### Point defects in crystals that contain titanium and their density of states near the Fermi level, change in volume per atom and distance to the site's neighbours

The density of states near the Fermi level, change in volume per atom and distance to the site's neighbours shown here for 11 point defects in crystals that contain titanium were not measured but calculated, with r2SCAN+rVV10 as implemented in the unnamed plane-wave code.

```
crystal      crystal structure                      defect  DOS within 0.4 eV of the Fermi level (states/eV per atom)  change in volume (%)  mean distance to neighbours (Å)
Ti5Ni4P4                  I4/m  Pt-doped, cell of 26 atoms                                                      0.630                 2.005                            2.619
Ti2AlN                P6_3/mmc   F-doped, cell of 32 atoms                                                      0.443                 0.496                            2.215
TiNb2Mo3                P4/mmm  Ta-doped, cell of 24 atoms                                                      1.018                -0.003                            2.769
TiCoSi                   P-62m  Fe-doped, cell of 27 atoms                                                      0.608                 0.080                            2.600
Zr2Ti3N5                  R-3m                       20% O                                                      0.440                 0.837                            2.224
TiN                  rock salt  Ni-doped, cell of 32 atoms                                                      0.405                -0.227                            2.118
TiAg                    P4/nmm  Cd-doped, cell of 32 atoms                                                      0.536                 0.490                            2.924
NaTiO2                     R3m  Co-doped, cell of 28 atoms                                                      0.205                 0.763                            2.181
Hf2Ti5NbSi8               Pmm2   Y-doped, cell of 32 atoms                                                      0.524                 1.830                            3.003
TiAl                    P4/mmm  Ge-doped, cell of 32 atoms                                                      0.779                -0.439                            2.814
Ti3TaSi3Ge                Pmm2  Ga-doped, cell of 32 atoms                                                      0.531                -0.207                            2.773
```

The largest change in volume per atom in the table was found for Pt-doped Ti5Ni4P4 (2.005 %), the smallest for Ge-doped TiAl (-0.439 %). No clear relation between the change in volume per atom and the density of states near the Fermi level was evident in this table.